### Crystals that contain silicon: volume per atom, density, minimum optical phonon frequency and maximum zone-centre phonon frequency without LO shift

The volume per atom, density, minimum optical phonon frequency and maximum zone-centre phonon frequency without LO shift of 9 crystals that contain silicon are given in the table. All of them were obtained from calculations with CHGNet 0.3.0 in the chgnet package.

| crystal | volume per atom (Å³) | density (g/cm³) | min. optical phonon at Γ (cm⁻¹) | max. phonon at Γ, no LO shift (cm⁻¹) |
|---|---|---|---|---|
| HfSiO4 (Cmmm) | 10.3 | 7.3 | 157.92 | 853.56 |
| Fe2Si (P-3m1) | 10.8 | 7.1 | 60.37 | 271.67 |
| SiGeO4 (Pmn2_1) | 8.9 | 5.1 | 158.68 | 871.81 |
| Si3Ge4Sn (Amm2) | 23.8 | 4.3 | 38.12 | 270.94 |
| SiO2 (P4_2/mnm) | 8.0 | 4.1 | 203.36 | 855.87 |
| SiGe (P-6m2) | 22.0 | 3.8 | 28.12 | 352.79 |
| Si5Ge3 (Cmm2) | 21.7 | 3.4 | 76.50 | 377.45 |
| Si5Ge (Imm2) | 21.0 | 2.8 | 100.80 | 387.91 |
| Si7Ge (I-42m) | 20.8 | 2.7 | 144.22 | 410.21 |

The volume per atom ranges from 8.0 Å³ for SiO2 up to 23.8 Å³ for Si3Ge4Sn. The minimum optical phonon frequency and the volume per atom mostly move in opposite directions here, with a higher minimum optical phonon frequency usually meaning a smaller volume per atom.

An example that does not fit is Si5Ge, whose minimum optical phonon frequency of 100.80 cm⁻¹ is higher than the 60.37 cm⁻¹ of Fe2Si, while its volume per atom, at 21.0 Å³, is larger than the 10.8 Å³ of Fe2Si. Averaged over the 3 crystals that contain oxygen, the volume per atom is 9.1 Å³. For the remaining crystals the mean is 20.0 Å³.